Listed are 9 point defects in crystals that contain iron with their maximum atomic spin moment, distance to the site's neighbours and change in volume per atom, as calculated with LDA in the unnamed code.

| crystal | crystal structure | defect | max. spin moment of an atom (μB) | mean distance to neighbours (Å) | change in volume (%) |
|---|---|---|---|---|---|
| MnFe5Se6 | P-3m1 | Sb-doped, cell of 36 atoms | 2.9 | 2.533 | 2.9 |
| FeNiPt2 | P4/mmm | Pd-doped, cell of 32 atoms | 3.0 | 2.676 | 1.0 |
| Fe3CoB2 | Fmm2 | 8.33% Mn, +1.6% biaxial strain in the (010) plane | 1.6 | 2.435 | 0.2 |
| MnFe | CsCl type | 6.25% Zn | 1.6 | 2.423 | 0.2 |
| MnFeNiPt | P4mm | Cr-doped, cell of 32 atoms | 2.9 | 2.539 | 0.1 |
| FeCo2Pt | C2/m | 12.5% Ni | 2.4 | 2.543 | 0.0 |
| Fe3Ni3Se8 | C2/m | Co-doped, cell of 28 atoms | 0.8 | 2.401 | −0.4 |
| Fe7Mo6 | R-3m | 16.7% V | 0.6 | 2.762 | −1.3 |
| TiFe2 | P6_3/mmc | 25% V | 0.5 | 2.699 | −1.7 |

The maximum atomic spin moment ranges from 0.5 μB for TiFe2 with 25% V to 3.0 μB for Pd-doped FeNiPt2. In most cases, the maximum atomic spin moment increases as the change in volume per atom does. An exception: the change in volume per atom of Fe3CoB2 with 8.33% Mn is larger than that of Cr-doped MnFeNiPt (0.2 % against 0.1 %), whereas its maximum atomic spin moment is smaller (1.6 μB against 2.9 μB). Separating the 3 crystals that contain platinum gives a mean maximum atomic spin moment of 2.8 μB for them and 1.3 μB for the rest.